The table below lists effective electron mass and band gap for 8 crystals that contain nitrogen, calculated with PBE+D3 in GPAW 26.7.0. Structural relaxation was done beforehand with PBEsol.

```json
[
  {"crystal": "Li2GeSnN2O2", "structure": "Pc", "electron mass (mₑ)": 0.34, "band gap (eV)": 2.352},
  {"crystal": "Li4Ge3SnN4O4", "structure": "P1", "electron mass (mₑ)": 0.38, "band gap (eV)": 2.856},
  {"crystal": "Ge3N4", "structure": "P31c", "electron mass (mₑ)": 0.25, "band gap (eV)": 2.238},
  {"crystal": "Si2N2O", "structure": "Cmc2_1", "electron mass (mₑ)": 0.46, "band gap (eV)": 5.068},
  {"crystal": "ZnSiN2", "structure": "P3m1", "electron mass (mₑ)": 0.24, "band gap (eV)": 0.774},
  {"crystal": "Si3N4", "structure": "P31c", "electron mass (mₑ)": 0.70, "band gap (eV)": 4.714},
  {"crystal": "Li4GeSn3N4O4", "structure": "P1", "electron mass (mₑ)": 0.32, "band gap (eV)": 1.954},
  {"crystal": "Sn3N4", "structure": "P31c", "electron mass (mₑ)": 0.10, "band gap (eV)": 0.336}
]
```

The band gap is largest for Si2N2O, with 5.068 eV, and smallest for Sn3N4, with 0.336 eV. In most pairs of crystals, the one with the larger band gap also has the larger effective electron mass.

The tendency does not hold for Ge3N4 and Li4GeSn3N4O4. Although Ge3N4 has the larger band gap, 2.238 eV compared with 1.954 eV, its effective electron mass of 0.25 mₑ is smaller than the 0.32 mₑ of Li4GeSn3N4O4. Among the 3 crystals that contain silicon, the mean band gap is 3.519 eV, compared with 1.947 eV for the remaining ones.